**Outward shift of the neighbours, defect formation energy and maximum shift of a host atom in silicon vacancies in crystals that contain tin**

Here we compare 17 silicon vacancies in crystals that contain tin. We calculate their outward shift of the neighbours, defect formation energy and maximum shift of a host atom with PBEsol, using VASP 6.6.1.

```
crystal     crystal structure                                                                 defect  mean outward shift of neighbours (Å)  defect formation energy (eV)  max. shift of a host atom (Å)
Si3Sn                     R3m                   Si vacancy (next to 3 Si and 1 Sn), cell of 27 atoms                                 −0.46                          1.72                           2.06
SiSn                     Imm2                             Si vacancy (site 3 of 3), cell of 29 atoms                                 −0.45                          0.87                           1.89
Si14GeSn                   Cm                           Si vacancy (site 10 of 10), cell of 31 atoms                                 −0.34                          1.84                           1.08
Si7Sn                   I-42m                             Si vacancy (site 2 of 3), cell of 31 atoms                                 −0.34                          2.58                           1.07
Si11Sn                     Cm                            Si vacancy (site 3 of 11), cell of 23 atoms                                  0.20                          2.45                           0.90
Si13Sn                    R3m                           Si vacancy (site 12 of 13), cell of 41 atoms                                 −0.42                          3.26                           0.90
Si5Sn                   P-3m1                             Si vacancy (site 1 of 5), cell of 35 atoms                                 −0.30                          3.02                           0.65
Si5Ge4Sn3                P3m1                             Si vacancy (site 1 of 5), cell of 35 atoms                                 −0.31                          2.58                           0.64
Si2GeSn3N8                 Pm                             Si vacancy (site 1 of 2), cell of 27 atoms                                  0.29                         10.32                           0.60
Si3Sn2C5                  R3m                             Si vacancy (site 3 of 3), cell of 29 atoms                                  0.39                          7.06                           0.46
Si7GeSn2                 Imm2                             Si vacancy (site 3 of 7), cell of 29 atoms                                 −0.39                          1.40                           0.45
Si2GeSn                  Pmm2                            Si vacancy (next to 4 Ge), cell of 23 atoms                                 −0.27                          2.30                           0.42
SiSn3C4                 P-43m                                           Si vacancy, cell of 31 atoms                                  0.40                          8.35                           0.40
Si2Sn                  I4/mmm                                           Si vacancy, cell of 26 atoms                                  0.26                          0.62                           0.37
SnSiO4                   Cmmm  Si vacancy, +0.8% biaxial strain in the (001) plane, cell of 23 atoms                                  0.21                         13.52                           0.36
Si5Ge6Sn                   Cm                             Si vacancy (site 2 of 5), cell of 35 atoms                                 −0.19                          2.64                           0.34
Li4Mg2SiSn               Cmm2                                           Si vacancy, cell of 31 atoms                                  0.03                          1.77                           0.20
```

Crystals with a larger outward shift of the neighbours mostly have a smaller maximum shift of a host atom. The Si vacancy in Si3Sn2C5 and the Si vacancy in Si5Ge6Sn break the tendency. The outward shift of the neighbours is larger for the Si vacancy in Si3Sn2C5 (0.39 Å, against −0.19 Å), while the maximum shift of a host atom is larger for the Si vacancy in Si3Sn2C5 (0.46 Å, against 0.34 Å).

These are neutral defects. Their energies use the pure elements as the reservoir for exchanged atoms.